We calculated the minimum direct gaps for 11 crystals of space group C2 and collected the results in the table below. The method was HSE06@PBE, and the program was GPAW. All structures had been relaxed with r2SCAN before we ran the calculations described here. The mean atomic mass in the table was not a result of the calculations. It followed directly from the chemical formula.

| crystal | mean atomic mass (u) | minimum direct gap (eV) |
|---|---|---|
| Mg2Cd2HgTeSe4 | 92 | 1.7 |
| In5As2P3 | 82 | 0.8 |
| Ga6Sb2AsP3 | 69 | 1.1 |
| LaTa2AlS8 | 65 | 1.9 |
| Lu3Y3Ta2O14 | 63 | 5.7 |
| Ge3Sn3N8 | 49 | 1.9 |
| AlGa2P3 | 43 | 2.3 |
| Na2TaNbO6 | 42 | 6.0 |
| HfSi3Ge2N8 | 37 | 3.5 |
| Zr3Si3N8 | 34 | 2.9 |
| Si2SnO6 | 30 | 5.5 |

The minimum direct gap and the mean atomic mass tended to move in opposite directions. Crystals whose minimum direct gap was larger mostly had a mean atomic mass that was lower. The trend did not hold for every pair. Lu3Y3Ta2O14 had the larger minimum direct gap (5.7 eV against 2.9 eV), yet its mean atomic mass (63 u) was higher than that of Zr3Si3N8 (34 u). The largest minimum direct gap in the table belonged to Na2TaNbO6, with 6.0 eV, and the smallest to In5As2P3, with 0.8 eV. Among the crystals, 3 contain oxygen. Their mean minimum direct gap was 5.7 eV, while the others had a mean minimum direct gap of 2.0 eV.